Calculations with PET-OMAD-S+D3(BJ) in UPET 0.3.1 gave the density and volume per atom shown here. The table contains 16 crystals of two elements. The mean atomic mass was taken from the formula, not from the calculations.

| crystal | structure | mean atomic mass (u) | density (g/cm³) | volume per atom (Å³) |
|---|---|---|---|---|
| ZnTe | zinc blende | 96.5 | 5.9 | 26.971 |
| SiS2 | I-42d | 30.7 | 2.5 | 20.220 |
| SiO2 | P6_222 | 20.0 | 2.4 | 13.724 |
| ZrSe2 | P4_2/nmc | 83.1 | 6.1 | 22.477 |
| SnSe2 | rutile | 92.2 | 5.8 | 26.390 |
| RuO4 | C2/c | 33.0 | 3.7 | 14.852 |
| MgSe | zinc blende | 51.6 | 3.4 | 25.271 |
| MgSe | NiAs type | 51.6 | 4.4 | 19.475 |
| AlN | zinc blende | 20.5 | 3.3 | 10.312 |
| CdF2 | fluorite | 50.1 | 6.5 | 12.842 |
| Bi2Se3 | R-3m | 131.0 | 8.2 | 26.567 |
| Au2O | Pn-3m | 136.6 | 13.6 | 16.651 |
| HfO2 | Pca2_1 | 70.2 | 10.8 | 10.756 |
| Cu3N | ReO3 type | 51.2 | 6.5 | 12.982 |
| AlN | NiAs type | 20.5 | 4.1 | 8.295 |
| SiC | P6_3mc | 20.0 | 3.3 | 10.169 |

Crystals with a higher mean atomic mass mostly have a higher density as well. This is a tendency, and exceptions occur. Against the trend, the density of SnSe2 is lower than that of CdF2, at 5.8 g/cm³ against 6.5 g/cm³. This holds although the mean atomic mass of SnSe2 is higher, at 92.2 u against 50.1 u. SnSe2 is less dense than CdF2. Its atoms are heavier. Each atom of SnSe2 occupies 26.390 Å³, each atom of CdF2 only 12.842 Å³. That difference in volume explains the density fully. The mean density is 2.7 g/cm³ for the 3 crystals that contain silicon. It is 6.3 g/cm³ for the remaining crystals. Au2O has the highest density, with 13.6 g/cm³. SiO2 has the lowest, with 2.4 g/cm³.